# Computed values of formation energy and effective electron mass across crystals that contain gallium

The following table contains 11 crystals that contain gallium. For each, the formation energy and effective electron mass were computed with r2SCAN in VASP 6.6.1.

```
crystal,structure,formation energy (eV/atom),electron mass (mₑ)
AlGa5Sb6,C222,-0.23,0.04
Al2Ga2InSb5,Cm,-0.24,0.05
GaInAs2,Amm2,-0.41,0.02
Ga5InAs6,P3m1,-0.43,0.04
Al3Ga2As4P,Imm2,-0.57,0.18
NbGaPt,half-Heusler,-0.73,0.15
GaAlN2,R-3m,-0.84,0.33
YScGa4N6,Cm,-1.04,0.48
Sc3Ga5N8,I-4m2,-1.04,0.26
Sc6AlGa3N10,Amm2,-1.44,0.29
GaSbO4,C2/m,-1.72,0.25
```

At the two ends of the range in formation energy are GaSbO4, with −1.72 eV/atom, and AlGa5Sb6, with −0.23 eV/atom. Across the table, the formation energy tends to decrease as the effective electron mass increases, though not in every case. Not every pair follows the trend, however. GaAlN2 has a larger effective electron mass than GaSbO4, with 0.33 mₑ compared with 0.25 mₑ, but its formation energy of −0.84 eV/atom is higher than the −1.72 eV/atom of GaSbO4. For the 3 crystals that contain indium, the formation energy averages −0.36 eV/atom. The corresponding figure for the other crystals is −0.95 eV/atom.